The table lists the calculated densities of states near the Fermi level of 16 crystals of four elements, obtained with vdW-DF in SIESTA. Before the calculations, each structure was relaxed with PBE+D3(BJ). The column of mean atomic mass comes from the formula, not from the calculations.

```
crystal,structure,mean atomic mass (u),DOS within 0.2 eV of the Fermi level (states/eV per atom)
ReWTe3Se,P3m1,138.6,0.56
VPt2Te2Se4,C2/m,112.5,0.54
TiMoTe2Se2,P-6m2,92.8,0.47
WSnTe3Se,P3m1,127.4,0.33
TaWTe3Se,P3m1,137.8,0.62
ReWSe2S2,P-6m2,98.7,0.51
YPTe2Se2,P-6m2,88.8,0.43
HfTiPtSe6,P3m1,99.5,0.19
TaWTeSe3,P3m1,121.6,0.47
TaWSe2S2,P-6m2,97.8,0.43
HfTaSe3S,Cm,104.7,0.35
ReWTeSe3,P3m1,122.4,0.54
YTaTe2Se2,P-6m2,113.8,0.91
YNbTe2Se2,P-6m2,99.2,0.97
YAsTe2Se2,P-6m2,96.2,0.63
ScCuAsCl,R3m,54.7,0.93
```

The density of states near the Fermi level is highest for YNbTe2Se2 (0.97 states/eV per atom) and lowest for HfTiPtSe6 (0.19 states/eV per atom). For these crystals, density of states near the Fermi level and mean atomic mass are not clearly related.

Not all of these crystals are necessarily accessible in practice. Some exist only on paper, and the calculations do not settle this.